## Exercise: band gaps across crystals that contain potassium

Using the unnamed code with PBEsol, band gaps were computed for 8 crystals that contain potassium, and these values make up the table below. Unlike the other columns, the mean atomic mass comes from the chemical formula, not from the calculations.

\begin{tabular}{lrr}
\hline
crystal & mean atomic mass (u) & band gap (eV) \\
\hline
KLaS2 (R-3m) & 60.5 & 2.54 \\
K4TaNb3O12 (Cmmm) & 40.4 & 1.65 \\
KFe2As2 (I4/mmm) & 60.1 & 0.00 \\
KAg (CsCl type) & 73.5 & 0.00 \\
KBr (I4mm) & 59.5 & 4.34 \\
K4OBr2 (I4/mmm) & 47.5 & 1.00 \\
K2Ag2O5 (P4/mmm) & 41.5 & 0.00 \\
K2Br (antifluorite) & 52.7 & 0.00 \\
\hline
\end{tabular}

Similar mean atomic mass does not guarantee similar band gap, as KFe2As2 (60.1 u, 0.00 eV) and KBr (59.5 u, 4.34 eV) show. For this set, knowing mean atomic mass tells us little about band gap.